**Band gaps computed for crystals that contain gallium**

The table lists the band gaps of 17 crystals that contain gallium, calculated with HSE06@PBE in GPAW 26.7.0. These calculations start from structures relaxed with PBE. The mean atomic mass was obtained from the formula and is not an output of the runs.

```
crystal              band gap (eV)  mean atomic mass (u)
AlGa3O6 (R3)                   4.7                  33.2
Al2Ga3Sb5 (Imm2)               0.9                  87.2
YGaSb2 (P3m1)                  0.5                 100.5
GaF3 (R-3c)                    6.9                  31.7
YAl2Ga3N6 (P3m1)               3.1                  36.3
AlGa2SbP2 (Cm)                 1.3                  58.4
Al3Ga5N8 (P3m1)                3.7                  33.9
GaIn2N3 (Cmc2_1)               1.1                  56.9
YGaN2 (P-4m2)                  1.5                  46.7
GaInN2 (Ima2)                  1.1                  53.1
Al2GaP2N (I-4m2)               1.1                  33.3
Ga2InN3 (P3m1)                 1.4                  49.4
Al2GaIn3N6 (C2/m)              2.1                  46.0
AlGa2TlP4 (Pm)                 1.4                  61.8
AlGaIn2Cd2O8 (C2/m)            2.6                  48.5
BaAlGaTe4 (I222)               1.5                 106.3
CsGa3 (I-4m2)                  0.3                  85.5
```

Crystals with a higher mean atomic mass mostly have a smaller band gap. BaAlGaTe4 and GaIn2N3 run counter to this tendency. The mean atomic mass of BaAlGaTe4 (106.3 u) exceeds that of GaIn2N3 (56.9 u), whereas the band gap of BaAlGaTe4 (1.5 eV) is larger than that of GaIn2N3 (1.1 eV). The same happens with AlGaIn2Cd2O8 and Al2GaP2N: AlGaIn2Cd2O8 has the higher mean atomic mass, 48.5 u versus 33.3 u, while its band gap, 2.6 eV, is larger than that of Al2GaP2N, 1.1 eV. The band gap ranges from 0.3 eV for CsGa3 to 6.9 eV for GaF3. The mean atomic mass hardly separates AlGa3O6 (33.2 u) from Al2GaP2N (33.3 u). Their band gaps, 4.7 eV and 1.1 eV, are clearly apart.